Volume per atom and density of crystals of space group P-43m that contain antimony

The table below lists the volume per atom and density of 8 crystals of space group P-43m that contain antimony, calculated with r2SCAN in GPAW 26.7.0.

| crystal | volume per atom (Å³) | density (g/cm³) |
|---|---|---|
| Al3InSb4 | 30.63 | 4.6 |
| Ga3InSb4 | 30.18 | 5.6 |
| Al3GaSb4 | 29.26 | 4.5 |
| Nb2Cd3Sb4 | 29.06 | 6.4 |
| AlGa3Sb4 | 28.91 | 5.2 |
| Mg3Sb2P4 | 25.54 | 3.2 |
| Cu3SbS4 | 21.90 | 4.2 |
| AlB3Sb4 | 20.80 | 5.5 |

Reading down the volume per atom column, the largest value is that of Al3InSb4, 30.63 Å³, and the smallest value is that of AlB3Sb4, 20.80 Å³. No clear trend connects the volume per atom with the density for these crystals. The relation used throughout is that density equals mean atomic mass over volume per atom, where u and Å³ are converted to g/cm³ by the factor 1.6605. The volume per atom hardly separates Al3GaSb4 (29.26 Å³) from Nb2Cd3Sb4 (29.06 Å³). The density does: 4.5 g/cm³ against 6.4 g/cm³. Split the table into the 3 crystals that contain gallium and the rest. The mean volume per atom is 29.45 Å³ for the first group and 25.59 Å³ for the second.